This table gives ionisation energy and electron affinity for 14 films that contain oxygen. Calculations done in VASP at the TPSS level. Relaxation was done separately, with PBEsol.

\begin{tabular}{lrrrr}
\hline
crystal & crystal structure & film & ionisation energy (eV) & electron affinity (eV) \\
\hline
MgO(110) & – & 7 Å, Mg at the surface & 4.54 & 2.4 \\
Na2O(111) & – & 13 Å, Na at the surface & 2.98 & 1.2 \\
SnSiO4(100) & Pmn2\_1 & 5.9 Å & 7.55 & 6.0 \\
Na3AgO2(111) & – & 13 Å, Ag at the surface & 4.22 & 4.0 \\
AlCoO3(0001) & R-3 & 4.3 Å & 4.01 & 2.6 \\
TiSiN2O(010) & Cc & 11.6 Å & 5.16 & 3.2 \\
Zr2SO3(100) & – & 10 Å, S at the surface & 6.66 & 5.1 \\
GaInO3(100) & C2/m & 12.7 Å & 6.69 & 4.7 \\
Y2HfGeO7(010) & Cm & 9.3 Å & 5.74 & 1.8 \\
HfO2(100) & – & 7 Å, O at the surface & 5.72 & 1.9 \\
AlPO4(100) & I-4 & 10.1 Å & 8.44 & 4.2 \\
AlGaO3(11-20) & R3m & 9.2 Å & 6.77 & 4.3 \\
ZrO2(100) & Pca2\_1 & 10.5 Å & 7.29 & 3.4 \\
LaYSc2O6(010) & Cm & 6.9 Å & 4.40 & 1.5 \\
\hline
\end{tabular}

Trend: larger electron affinity, higher ionisation energy. It holds for most rows, not all. Na3AgO2(111) and Y2HfGeO7(010) go against this. Electron affinity: 4.0 eV for Na3AgO2(111), 1.8 eV for Y2HfGeO7(010). Ionisation energy: 4.22 eV for Na3AgO2(111), 5.74 eV for Y2HfGeO7(010). So Na3AgO2(111) has the larger electron affinity but the lower ionisation energy. SnSiO4(100) has the largest electron affinity in the table, 6.0 eV. Na2O(111) has the smallest, 1.2 eV.